This table holds Drude plasma energy, elastic constant C44 and lattice parameter a of 7 crystals of space group P6/mmm that contain gallium, each computed with PBEsol using VASP.

```
crystal   Drude plasma energy (eV)  C44 (GPa)  a (Å)
NbGa2                          4.9       91.3  4.433
VGa2                           3.8       90.0  4.326
SrGa2Ir3                       5.5       82.3  5.559
YGa2                           4.9       62.9  4.165
SrGa2Pt3                       5.6       60.7  5.615
LaGa2                          3.9       60.2  4.273
SrGa2Au3                       5.6       34.1  5.875
```

The mean Drude plasma energy is 5.6 eV among the 3 crystals that contain strontium and 4.4 eV among the rest. In most cases a larger lattice parameter a comes with a higher Drude plasma energy. VGa2 and YGa2 run against this: VGa2 has the larger lattice parameter a (4.326 Å against 4.165 Å), yet its Drude plasma energy is lower, 3.8 eV against 4.9 eV.